# Densities of states near the Fermi level of crystals of space group Pmmm

Calculated with r2SCAN+rVV10 in VASP 6.6.1, the densities of states near the Fermi level of 12 crystals of space group Pmmm are summarized in the following table. All calculations were performed on structures relaxed beforehand with r2SCAN. Mean atomic masses were taken from the formulas and are not results of the calculations.

| crystal | DOS within 0.2 eV of the Fermi level (states/eV per atom) | mean atomic mass (u) |
|---|---|---|
| Ge3SnS4 | 0.025 | 58 |
| CdGeB4 | 0.212 | 38 |
| GaCdB4 | 0.233 | 38 |
| CdHg2SnTe4 | 0.310 | 143 |
| Hf2TaNbSi4 | 0.419 | 93 |
| Hf2TaVSi4 | 0.451 | 88 |
| HfTiNb2Si4 | 0.473 | 66 |
| ZrWSi2 | 0.514 | 83 |
| Ti3TaSi2Ge2 | 0.542 | 66 |
| Ti2V2PdSi3 | 0.656 | 49 |
| HfTi2V2Si3 | 0.690 | 58 |
| Ti2AlCu | 0.780 | 47 |

Comparing the density of states near the Fermi level with the mean atomic mass across the table reveals no clear trend. Ti2AlCu shows the highest density of states near the Fermi level in the set, 0.780 states/eV per atom, and Ge3SnS4 the lowest, 0.025 states/eV per atom. For the 5 entries that contain titanium, the mean density of states near the Fermi level is 0.628 states/eV per atom, against 0.309 states/eV per atom for the others.

Calculations of this kind do not show whether all of these crystals can be made, and some of them exist only on paper.